**The shear modulus and minimum optical phonon frequency of crystals of space group Pmn2_1**

Listed below are 12 crystals of space group Pmn2_1 together with their shear modulus and minimum optical phonon frequency, as calculated with PBEsol using the unnamed plane-wave code.

```
crystal,shear modulus (GPa),min. optical phonon at Γ (cm⁻¹)
CuBiPCl,19.6,37.57
GaInS2,25.0,49.08
BaCaH4,19.2,65.16
VWC,167.1,138.13
ZnAg2SiS4,22.3,36.36
ScTaO4,24.8,21.03
TiPtSiGe,66.8,85.04
SiCN2,140.0,154.92
TiNiGe2,42.1,42.98
ZnHgSe2,19.9,22.16
Al2AsP,42.6,86.65
HfTiB2,179.9,143.77
```

Crystals with a higher shear modulus tend to have a higher minimum optical phonon frequency as well. One counterexample is ScTaO4, whose shear modulus of 24.8 GPa is higher than that of BaCaH4 (19.2 GPa). Its minimum optical phonon frequency of 21.03 cm⁻¹ is nevertheless lower than the 65.16 cm⁻¹ found for BaCaH4. The minimum optical phonon frequency ranges from 21.03 cm⁻¹ for ScTaO4 to 154.92 cm⁻¹ for SiCN2.